## Crystals of space group P6/mmm: calculated Fermi velocity, volume per atom and maximum zone-centre phonon frequency without LO shift

Using the unnamed code with r2SCAN, we computed the Fermi velocity, volume per atom and maximum zone-centre phonon frequency without LO shift of 17 crystals of space group P6/mmm, and the table reports the results.

```
crystal  mean Fermi velocity (×10⁵ m/s)  volume per atom (Å³)  max. phonon at Γ, no LO shift (cm⁻¹)
VB2                               5.106                 7.753                                935.94
MoB2                              6.636                 8.736                                867.36
TaB2                              9.081                 9.115                                805.18
Cu2Mo                             3.001                12.767                                253.56
TiCu2                             4.335                12.985                                244.44
TaCu2                             5.471                13.508                                254.90
ThNi2                             3.003                18.111                                233.66
Ta                                4.864                18.406                                154.21
ThCu2                             4.297                19.168                                191.19
ThGa2                             4.887                22.193                                265.38
ThAl2                             4.431                23.446                                397.28
LaAl2                             5.201                24.555                                336.19
Mg2Bi                             9.731                25.912                                252.07
Cd2Bi                             9.935                26.375                                130.18
LaHg2                             5.004                26.574                                115.69
LaCd2                             5.137                26.802                                132.96
BaGa2                             3.373                28.849                                191.89
```

A higher maximum zone-centre phonon frequency without LO shift is mostly accompanied by a smaller volume per atom in this set, though not in every case. Compared with TiCu2, ThAl2 has a higher maximum zone-centre phonon frequency without LO shift (397.28 cm⁻¹ versus 244.44 cm⁻¹) but a volume per atom that is larger (23.446 Å³ versus 12.985 Å³), contrary to the general tendency. Among these crystals, BaGa2 has the largest volume per atom, 28.849 Å³, and VB2 the smallest, 7.753 Å³.